**Table of volumes per atom for crystals of space group P-31m**

The table lists volumes per atom for 8 crystals of space group P-31m, calculated with PET-MAD-S 1.6+D3(BJ) in UPET. Unlike the other columns, mean atomic mass follows directly from the formula.

```
crystal   volume per atom (Å³)  mean atomic mass (u)
GeBiTe3                 33.270                 132.9
MgSn2Br6                31.024                  82.3
ZrHf2Se6                25.199                 102.4
Zr2PtS6                 21.879                  63.3
Pt2SnS6                 20.373                  77.9
SrBi2O6                 15.810                  66.8
CaLiAlF6                11.659                  20.9
Li2ZrF6                 10.795                  24.3
```

- Of all entries, GeBiTe3 reaches the largest volume per atom (33.270 Å³), while Li2ZrF6 has the smallest (10.795 Å³).
- Crystals with a larger volume per atom mostly have a higher mean atomic mass as well.
- The trend breaks for MgSn2Br6 and ZrHf2Se6. Although the volume per atom of MgSn2Br6 is larger, at 31.024 Å³ against 25.199 Å³, its mean atomic mass of 82.3 u is lower than the 102.4 u of ZrHf2Se6.